The following table contains calculated effective hole mass, band gap and density for 16 crystals that contain selenium. The calculations used PBEsol as implemented in VASP 6.6.1. Unlike the other columns, the mean atomic mass is obtained directly from the formula and not from the calculations.

| crystal | hole mass (mₑ) | mean atomic mass (u) | band gap (eV) | density (g/cm³) |
|---|---|---|---|---|
| BaPb3Se4 (Pm-3m) | 0.138 | 134.35 | 0.45 | 7.4 |
| RbGa4Tl3Te4Se4 (C222) | 0.458 | 112.74 | 0.75 | 6.6 |
| Cd3HgSeS3 (Pm) | 0.144 | 89.12 | 0.36 | 5.7 |
| Zn5Te4Se (Cm) | 0.194 | 91.63 | 1.08 | 5.7 |
| Zn2Cd2Te2SeS (Amm2) | 0.152 | 90.23 | 0.45 | 5.5 |
| LiSbSeO (R3m) | 0.569 | 55.92 | 1.27 | 5.5 |
| ZnCd3Se2S2 (R3m) | 0.213 | 78.08 | 0.53 | 5.2 |
| GaCuSeS (P-4) | 0.250 | 61.08 | 0.52 | 5.1 |
| GeSnSe4 (I-4) | 0.342 | 84.54 | 1.14 | 4.9 |
| Al2CdTe2Se2 (P1) | 0.283 | 82.79 | 0.44 | 4.8 |
| MgCd3Se2S2 (Amm2) | 0.279 | 72.95 | 1.08 | 4.7 |
| Zn8SeS6O (F-43m) | 0.302 | 50.65 | 0.57 | 4.5 |
| MgCd4SeS4 (R3m) | 0.359 | 68.12 | 0.83 | 4.5 |
| Mg6Cd2Hg2TeSeS8 (Pm) | 0.339 | 61.74 | 0.48 | 4.1 |
| LiSe3I (P6_3) | 1.582 | 74.15 | 1.29 | 3.2 |
| Al2SeS2 (Imm2) | 0.764 | 39.41 | 1.07 | 2.9 |

The largest and smallest values of the band gap are those of LiSe3I (1.29 eV) and Cd3HgSeS3 (0.36 eV). The effective hole mass and the band gap tend to increase together across the table. Contrary to this tendency, the band gap of Mg6Cd2Hg2TeSeS8 (0.48 eV) is smaller than that of Zn5Te4Se (1.08 eV), even though the effective hole mass of Mg6Cd2Hg2TeSeS8 (0.339 mₑ) is larger than that of Zn5Te4Se (0.194 mₑ). Another exception concerns RbGa4Tl3Te4Se4 and MgCd3Se2S2. The effective hole mass of RbGa4Tl3Te4Se4, 0.458 mₑ, is larger than that of MgCd3Se2S2, 0.279 mₑ, yet the band gap of RbGa4Tl3Te4Se4, 0.75 eV, is smaller than that of MgCd3Se2S2, 1.08 eV.

Such results leave open whether every crystal listed can be synthesized. Several are hypothetical structures.